# Crystals of space group P4/mmm that contain oxygen: band gaps

For 9 crystals of space group P4/mmm that contain oxygen I calculated the band gaps with LDA, using SIESTA 5.4.2, and collected the results below. All structures come from an earlier relaxation with PBEsol. The mean atomic mass is simply taken from each formula and isn't part of the calculated results.

| crystal | band gap (eV) | mean atomic mass (u) |
|---|---|---|
| Ba3ZrSn2O9 | 1.20 | 59 |
| ZnCdO2 | 0.00 | 52 |
| Ba2ZrHfO6 | 3.15 | 64 |
| Ca2FeSnO6 | 0.00 | 35 |
| Sr2FeSnO6 | 0.00 | 45 |
| SrHf2PbO6 | 3.30 | 75 |
| SrSn2PbO6 | 1.00 | 63 |
| BaHf2PbO6 | 3.35 | 80 |
| Ba2FeSnO6 | 0.00 | 55 |

On the whole, band gap goes up with mean atomic mass: where the mean atomic mass is higher, the band gap tends to be larger too. Compare SrSn2PbO6 and Ba3ZrSn2O9: SrSn2PbO6 has a mean atomic mass of 63 u and Ba3ZrSn2O9 one of 59 u, so SrSn2PbO6 has the higher mean atomic mass. Its band gap is smaller, though: 1.00 eV for SrSn2PbO6, 1.20 eV for Ba3ZrSn2O9. Mean band gap: 3.27 eV for the 3 crystals that contain hafnium, 0.37 eV for all others. Look at Ba2ZrHfO6 and SrSn2PbO6: mean atomic mass of 64 u and 63 u, nearly equal, band gap of 3.15 eV and 1.00 eV, clearly not.